Films that contain tellurium: band gap, electron affinity and ionisation energy

Here we list band gap, electron affinity and ionisation energy for 10 films that contain tellurium. The calculations used r2SCAN+rVV10 and were run in VASP 6.6.1. Structure relaxation was done with PBE prior to the calculations listed here.

```
crystal,crystal structure,film,band gap (eV),electron affinity (eV),ionisation energy (eV)
MgZnTe2(11-20),P3m1,8.9 Å,2.7,3.20,5.9
Zn4TeSe2S(11-20),P3m1,6.1 Å,2.5,3.45,6.0
Mg2BeCd2Te5(11-20),R3m,9.0 Å,2.4,3.47,5.8
BaTe(110),rock salt,12.5 Å,1.5,2.52,4.0
CdTe(10-10),wurtzite,16.2 Å,1.4,4.13,5.6
Pb5TeS4(110),C2/m,8.2 Å,1.4,3.45,4.8
Tl2CdSnTe4(100),I-42m,8.7 Å,1.4,4.32,5.7
PbTe(001),rock salt,19.7 Å,1.3,3.56,4.9
GeSnTeSe(11-20),R3m,19.1 Å,0.6,4.17,4.8
Ge2Sb2Te5(010),Cm,12.2 Å,0.6,4.12,4.7
```

Tl2CdSnTe4(100) has the largest electron affinity in the table, 4.32 eV. BaTe(110) has the smallest electron affinity, 2.52 eV. Crystals with a larger electron affinity mostly have a smaller band gap. There are exceptions. One exception is Tl2CdSnTe4(100). It has a larger electron affinity than Ge2Sb2Te5(010) (4.32 eV against 4.12 eV), but its band gap is larger (1.4 eV against 0.6 eV). Compare Mg2BeCd2Te5(11-20) (electron affinity 3.47 eV, band gap 2.4 eV) with Pb5TeS4(110) (electron affinity 3.45 eV, band gap 1.4 eV). The electron affinity is close, the band gap is clearly different.